# Surface energy and work function of films with (001) faces

This report covers 10 films with (001) faces. Their surface energy and work function were obtained from PBE calculations carried out with SIESTA.

| crystal | crystal structure | film | surface energy (J/m²) | work function (eV) |
|---|---|---|---|---|
| ReP3(001) | Pnma | 10.3 Å | 1.91 | 4.649 |
| NiH(001) | rock salt | 11.2 Å | 1.43 | 4.571 |
| Cu(001) | fcc | 5.4 Å | 1.80 | 4.497 |
| CoSi(001) | P2_13 | 6.6 Å | 2.05 | 4.442 |
| FeGe(001) | P2_13 | 9.3 Å | 1.27 | 4.255 |
| In3Ru(001) | P4_2/mnm | 7.4 Å | 1.30 | 3.906 |
| TaAsP(001) | P2/m | 12.0 Å | 2.21 | 3.721 |
| In(001) | fcc | 9.5 Å | 0.37 | 3.669 |
| BaSn(001) | Cmcm | 14.2 Å | 0.55 | 2.349 |
| HfWO4(001) | P2_1 | 15.6 Å | 2.18 | 1.839 |

Sorted from the highest surface energy to the lowest surface energy, the list starts with TaAsP(001) at 2.21 J/m² and ends with In(001) at 0.37 J/m². For this set of crystals there is no obvious connection between the work function and the surface energy. TaAsP(001) and In(001) have almost the same work function, 3.721 eV and 3.669 eV, but their surface energy differs clearly, 2.21 J/m² against 0.37 J/m².